**Computed minimum direct gaps for crystals of three elements**

For 7 crystals of three elements, the table lists minimum direct gaps. These are calculated values, obtained with PBEsol in VASP. I should mention that the crystal structures were relaxed beforehand with PBE, not with the method used here. The mean atomic mass isn't a calculated result, of course: it follows directly from the formula.

```
crystal   structure  minimum direct gap (eV)  mean atomic mass (u)
Ti3Si3N8        P-6                    2.045                    24
Ge2SiN4          Cc                    2.408                    33
KPd2O3         R-3m                    0.511                    50
AlHO2          Pnma                    5.453                    15
InBO3          R-3c                    2.996                    35
Cd2SiO4        Pbam                    0.856                    45
MgSnO3          R32                    2.195                    38
```

In most cases a higher mean atomic mass goes with a smaller minimum direct gap, although there are exceptions. InBO3 has a higher mean atomic mass than Ti3Si3N8 (35 u against 24 u), but its minimum direct gap, 2.996 eV, is larger than that of Ti3Si3N8, 2.045 eV. The minimum direct gap ranges from 0.511 eV for KPd2O3 up to 5.453 eV for AlHO2.